**Calculated defect formation energy and maximum shift of a host atom for point defects in crystals that contain selenium**

The defect formation energy and maximum shift of a host atom shown here for 13 point defects in crystals that contain selenium come from PET-OMat-S+D3(BJ) calculations run in UPET 0.3.1.

```
crystal	crystal structure	defect	defect formation energy (eV)	max. shift of a host atom (Å)
Bi2Sb2Te5Se	R3m	Se-on-Bi antisite (site 2 of 2), cell of 30 atoms	1.350	0.3
WMoSe2S2	P3m1	Se interstitial, cell of 25 atoms	3.190	1.7
WMo3Se2S6	P3m1	S vacancy (site 5 of 6), cell of 35 atoms	3.418	0.1
WMoSe3S	P3m1	Se-on-W antisite, −2% biaxial strain in the (0001) plane, cell of 24 atoms	5.130	0.2
WSeS	P3m1	S vacancy (site 2 of 4), cell of 35 atoms	3.846	0.1
WMoSe4	P-6m2	Mo vacancy, cell of 23 atoms	4.892	0.0
W2TeSe3	P3m1	Te vacancy, cell of 23 atoms	2.533	0.1
GaSe	R3m	Ga vacancy (site 1 of 2), cell of 27 atoms	2.096	1.2
Cd4TeSeS2	Pm	Se-on-Te antisite, cell of 32 atoms	-0.545	0.1
SnSe2	P6_3mc	Se vacancy (site 1 of 2), −3% biaxial strain in the (0001) plane, cell of 23 atoms	1.382	0.6
ZrHfSe4	P-3m1	Hf-on-Zr antisite, +1.5% biaxial strain in the (0001) plane, cell of 24 atoms	0.029	0.0
MgCd4Se5	R3m	Mg-on-Cd antisite (site 3 of 4), cell of 30 atoms	-1.335	0.1
TiHg4GeSe8	C2	Hg vacancy (site 2 of 3), cell of 27 atoms	1.527	1.3
```

Maximum shift of a host atom shows no clear dependence on defect formation energy here.

Defect energies refer to neutral defects and to atoms exchanged with the pure elements.